# Table of mean nearest-neighbour distance, density and maximum atomic spin moment for crystals of space group R-3m

For 11 crystals of space group R-3m the mean nearest-neighbour distance, density and maximum atomic spin moment were computed with PBEsol, using the unnamed code, and the results are listed below. The mean atomic mass in the table is not a calculated result. It follows directly from the formula.

```
crystal     mean nearest-neighbour distance (Å)  density (g/cm³)  max. spin moment of an atom (μB)  mean atomic mass (u)
Al2CoB6                                  1.9158              4.0                               1.4                 19.75
SrMnF6                                   1.9140              4.3                               2.5                 32.07
CaReF6                                   2.0260              5.6                               1.7                 42.53
MnCo2Ni2                                 2.4176              9.4                               0.9                 58.04
AlInFe2Co4                               2.4101              8.5                               2.7                 61.15
FeCuSe2                                  2.5039              7.3                               2.6                 69.33
ErNbC2                                   2.2791              9.5                               2.8                 71.05
LiErSe2                                  2.7906              6.3                               2.7                 83.04
Fe2Ni2Ir                                 2.4741             12.0                               2.3                 84.26
ErTaC2                                   2.2740             12.5                               2.8                 93.06
FeCo2Au4                                 2.6733             15.5                               2.8                137.37
```

On the whole, the mean atomic mass rises along with the mean nearest-neighbour distance: where the mean nearest-neighbour distance is larger, the mean atomic mass is usually higher too. An example that does not fit is FeCuSe2 against ErTaC2: 2.5039 Å against 2.2740 Å in mean nearest-neighbour distance, but 69.33 u against 93.06 u in mean atomic mass, so the mean atomic mass of FeCuSe2 is lower. At the top end of the mean nearest-neighbour distance column sits LiErSe2 with 2.7906 Å. At the bottom end sits SrMnF6 with 1.9140 Å.